**A table of minimum direct gap, density, formation energy and volume per atom for crystals that contain magnesium**

For 14 crystals that contain magnesium, the following table gives the minimum direct gap, density, formation energy and volume per atom as calculated with PBEsol in Quantum ESPRESSO.

```
crystal    structure  minimum direct gap (eV)  density (g/cm³)  formation energy (eV/atom)  volume per atom (Å³)
MgSiN2          R-3m                      5.1            3.956                      -1.095                 8.437
Li6MgBr8       Fm-3m                      4.7            3.676                      -1.680                21.236
MgGeO3           R-3                      4.1            4.908                      -2.239                 9.806
La2MgTiO6     P2_1/c                      3.3            6.136                      -3.370                12.068
MgSiAs2O8       Amm2                      2.3            4.056                      -1.706                11.267
Mg2SnO4       spinel                      2.0            4.855                      -2.319                11.303
MgIn2O4       spinel                      1.9            5.919                      -1.966                12.742
MgBe3Te4       P-43m                      1.9            4.716                      -0.402                24.721
Mg3TeSe2        P3m1                      1.5            3.494                      -1.061                28.396
MgZn3Te4       I-42m                      1.4            5.185                      -0.487                29.256
Mg2TeS           R3m                      1.4            3.143                      -1.064                27.513
MgCr2O4     I4_1/amd                      1.3            4.481                      -2.262                10.180
MgZn4O5        I-4m2                      1.0            5.149                      -1.704                11.798
Mg3ZnSe4      P4/mmm                      0.7            4.776                      -1.035                19.740
```

If you sort the crystals by volume per atom, the formation energy generally climbs along with it, if not at every single step. Not all crystals follow this pattern. The volume per atom is larger for La2MgTiO6 (12.068 Å³) than for MgSiN2 (8.437 Å³), whereas the formation energy of La2MgTiO6 (-3.370 eV/atom) is lower than that of MgSiN2 (-1.095 eV/atom). The formation energy ranges from -3.370 eV/atom for La2MgTiO6 up to -0.402 eV/atom for MgBe3Te4.